Crystals that contain tellurium, calculated band gap, elastic constant C33 and elastic constant C12

For 13 crystals that contain tellurium we calculated the band gap, elastic constant C33 and elastic constant C12 with r2SCAN+D3(BJ) in the unnamed plane-wave code. The values are set out in the following table.

```
crystal            band gap (eV)  C33 (GPa)  C12 (GPa)
SrZrTeO2 (P4/mmm)            2.0        140     107.07
PtTeSe (P-3m1)               0.0         36      56.67
Al2TeSe (R3m)                1.3         29      22.45
ZnHgTeSe (R3m)               0.2         91      38.61
Cd3TeS2 (I-4m2)              1.0         62      35.37
Zn2Cd4TeS5 (P3m1)            0.7        106      47.72
NbTeSe (P-3m1)               0.0         41      26.41
InGeTe3 (P-31m)              0.8         27      24.92
GaGeTe3 (P-31m)              0.3         29      32.69
AgInTe2 (I-42d)              0.6         55      38.21
PdTeSe (P-3m1)               0.0         74      57.76
InSbTeSe2 (R3m)              0.4         38      34.44
NbTe2 (P6_3/mmc)             0.0         52      28.56
```

For elastic constant C12, the extremes are SrZrTeO2 at 107.07 GPa and Al2TeSe at 22.45 GPa, the former being the highest and the latter the lowest in the table. A higher elastic constant C33 tends to go with a higher elastic constant C12, although not in every case. Compare Cd3TeS2 with PtTeSe: elastic constant C33 62 GPa against 36 GPa, elastic constant C12 35.37 GPa against 56.67 GPa. Here the higher elastic constant C33 comes with a lower elastic constant C12, contrary to the tendency.